This table holds 9 crystals of two elements. The elastic constant C44, elastic constant C13 and elastic constant C12 shown for each were calculated with PET-OMat-S in UPET.

```
crystal,structure,C44 (GPa),C13 (GPa),C12 (GPa)
WSi,WC type,172.70,202,169.3
Y2O3,P-3m1,73.08,98,138.9
CoCu2,P-3m1,50.82,86,123.1
FeSi2,P4/mmm,93.01,83,79.0
Si3Ge,P-4m2,69.11,51,24.4
Sc3N2,R-3m,4.18,37,70.4
NaAu2,P6/mmm,9.26,30,57.5
SnC,R-3m,37.04,28,56.0
LiCu2,P6/mmm,2.77,26,82.7
```

As a rule, where the elastic constant C13 is higher, the elastic constant C12 is higher too. Not every pair fits. The elastic constant C12 of Si3Ge is lower than that of LiCu2 (24.4 GPa against 82.7 GPa), although the elastic constant C13 of Si3Ge is higher (51 GPa against 26 GPa). No crystal in the table has an elastic constant C12 above that of WSi (169.3 GPa) or below that of Si3Ge (24.4 GPa).